**Crystals of the CdI2 type: c-axis phonon-limited resistivity at 300 K, lattice parameter a and density of states near the Fermi level**

Each row of the table is one of 13 crystals of the CdI2 type. The columns hold c-axis phonon-limited resistivity at 300 K, lattice parameter a and density of states near the Fermi level. These were obtained from calculations with r2SCAN in the unnamed code.

```
crystal  c-axis phonon-limited resistivity at 300 K (μΩ cm)  a (Å)  DOS within 0.2 eV of the Fermi level (states/eV per atom)
RhRu2                                                    14   2.68                                                        1.0
CuPt2                                                     8   2.73                                                        0.9
Al2Cu                                                     8   2.82                                                        0.3
Ti2O                                                     12   2.95                                                        0.3
Hf2N                                                     38   3.23                                                        0.7
Hf2C                                                     45   3.28                                                        0.6
Zr2C                                                     48   3.33                                                        0.6
Ta2Si                                                    28   3.34                                                        0.4
CoTe2                                                    51   3.76                                                        0.5
NiTe2                                                    27   3.86                                                        0.5
TaRe2                                                    16   4.43                                                        0.7
TaMo2                                                     5   4.49                                                        0.5
TaW2                                                      4   4.53                                                        0.4
```

The c-axis phonon-limited resistivity at 300 K is highest for CoTe2 (51 μΩ cm) and lowest for TaW2 (4 μΩ cm). No clear tendency links the c-axis phonon-limited resistivity at 300 K to the density of states near the Fermi level in these data.